We calculated the net spin moments per atom of 8 crystals that contain oxygen with LDA, using SIESTA, and the results are listed below. The crystal structures had been relaxed with PBEsol before these calculations. The mean atomic mass does not come out of the calculations but follows from the chemical formula.

\begin{tabular}{lrr}
\hline
crystal & mean atomic mass (u) & net moment per atom (μB) \\
\hline
MgNiO2 (R-3m) & 29 & 0.000 \\
MnO2 (rutile) & 29 & 0.901 \\
ZnCr4CuO8 (I-4m2) & 33 & 0.000 \\
V3MoO6 (R3) & 34 & 0.305 \\
Nb2VWO8 (Pm) & 46 & 0.138 \\
TaVO4 (P-42\_1m) & 49 & 0.333 \\
TaVSe2O2 (Cmmm) & 70 & 0.000 \\
NiAuO2 (P6\_3/mmc) & 72 & 0.125 \\
\hline
\end{tabular}

Knowing the net spin moment per atom of one of these crystals tells you little about its mean atomic mass.